### Minimum direct gap and formation energy in a set of crystals of space group R3m

Listed below are 17 crystals of space group R3m together with their minimum direct gap and formation energy, as obtained from calculations with r2SCAN in VASP. No calculation is involved in the mean atomic mass, which is fixed by the chemical formula.

| crystal | minimum direct gap (eV) | mean atomic mass (u) | formation energy (eV/atom) |
|---|---|---|---|
| ZrHfPb2O6 | 3.518 | 78.0 | −2.81 |
| ZrHf2Ge2O10 | 2.508 | 50.2 | −2.69 |
| HfSiSn2O8 | 3.547 | 47.7 | −2.29 |
| CsKICl | 4.360 | 83.6 | −2.02 |
| Y2MgP2Br2 | 1.680 | 60.6 | −1.53 |
| Mg4CdSe5 | 2.264 | 60.4 | −1.32 |
| CaAlSbS | 2.011 | 55.2 | −1.15 |
| Zn4CdSe3S2 | 1.788 | 67.5 | −0.85 |
| Cd5SeS4 | 1.177 | 76.9 | −0.78 |
| Al4AsP2N | 0.327 | 32.4 | −0.65 |
| TlGeI3 | 1.091 | 131.5 | −0.59 |
| Sn2Pb3Se4S | 0.221 | 120.7 | −0.56 |
| Al7Sb2P5 | 1.093 | 41.9 | −0.53 |
| AlGa2InP4 | 1.322 | 50.6 | −0.51 |
| Al7Sb2As5 | 1.075 | 57.6 | −0.49 |
| ZnHg2PbS4 | 0.779 | 100.2 | −0.40 |
| InBN2 | 1.178 | 38.4 | 0.03 |

The formation energy and the minimum direct gap show a broad tendency to run in opposite directions. Crystals with a higher formation energy mostly have a smaller minimum direct gap. A counterexample is provided by InBN2 and Al4AsP2N. The former has the higher formation energy, 0.03 eV/atom as opposed to −0.65 eV/atom, but the larger minimum direct gap, 1.178 eV as opposed to 0.327 eV. The 3 crystals that contain hafnium have a mean minimum direct gap of 3.191 eV, compared with 1.455 eV for the remaining ones.